The table below gives the density and volume per atom of 11 crystals of space group P-6m2, which I calculated with PBE in the unnamed plane-wave code. Note on the table: the mean atomic mass is taken from the formula and is not a calculated quantity.

| crystal | density (g/cm³) | mean atomic mass (u) | volume per atom (Å³) |
|---|---|---|---|
| CsLi2 | 1.79 | 48.9 | 45.5 |
| B4N3 | 2.13 | 12.2 | 9.5 |
| In2TeS | 2.77 | 97.3 | 58.4 |
| TiO2 | 3.06 | 26.6 | 14.4 |
| MoSi7 | 3.76 | 36.6 | 16.1 |
| Mn2RuN3 | 4.82 | 42.2 | 14.5 |
| BaTe | 5.00 | 132.5 | 44.0 |
| Ti3Se | 5.25 | 55.6 | 17.6 |
| InCu3O3 | 6.21 | 50.5 | 13.5 |
| Nb3MoTe8 | 6.80 | 116.3 | 28.4 |
| Zr2W | 9.99 | 122.1 | 20.3 |

In2TeS has the largest volume per atom in the table, at 58.4 Å³, and B4N3 the smallest, at 9.5 Å³. I see a general tendency for volume per atom and mean atomic mass to increase together. CsLi2 and Zr2W go against this: CsLi2 has the larger volume per atom of the two (45.5 Å³ against 20.3 Å³), yet its mean atomic mass is lower (48.9 u against 122.1 u). Averaged over the 3 crystals that contain tellurium, the volume per atom is 43.6 Å³. For the rest it is 18.9 Å³.